### Poisson's ratio and volume per atom of crystals of space group R3m

What follows are the calculated Poisson's ratio and volume per atom of 11 crystals of space group R3m. The method was PBEsol, and the program was VASP.

```
crystal      Poisson's ratio  volume per atom (Å³)
ZrNbC                  0.384                15.184
Cd4HgSe4S              0.372                27.684
Cd5TeSeS3              0.369                27.209
In2PN                  0.339                20.151
GaIn4Sb2P3             0.307                27.842
AlGaO3                 0.295                 9.586
NiS                    0.294                13.190
Al3InSb4               0.278                30.598
Al2Ga2InAs5            0.263                23.861
InBSbP                 0.249                21.542
GeSe                   0.220                21.868
```

The volume per atom spans a range from 9.586 Å³ for AlGaO3 to 30.598 Å³ for Al3InSb4. The Poisson's ratio and the volume per atom do not follow each other in any obvious way. Crystals that contain antimony number 3 here. They have a mean volume per atom of 26.661 Å³, while the others have one of 19.842 Å³.